**How crystals of space group P3m1 differ in effective hole masses**

For 8 crystals of space group P3m1, the effective hole masses shown below come from calculations with HSE06, run in VASP. These values rest on structures that had already been relaxed with a different method, r2SCAN. No calculation was needed for the mean atomic mass, which the formula determines.

| crystal | mean atomic mass (u) | hole mass (mₑ) |
|---|---|---|
| Mg2ZnCdO4 | 36 | 1.222 |
| B3Sb2As | 58 | 0.216 |
| Cd6SeS5 | 76 | 0.463 |
| ScIn5N6 | 59 | 0.398 |
| AlGeP | 44 | 0.196 |
| ScGa5N6 | 40 | 0.731 |
| Al2BAsP2 | 34 | 0.319 |
| B3AsP2 | 28 | 0.260 |

Mg2ZnCdO4 tops the list for effective hole mass with 1.222 mₑ, while AlGeP comes last with 0.196 mₑ. No clear pattern links effective hole mass and mean atomic mass among these crystals.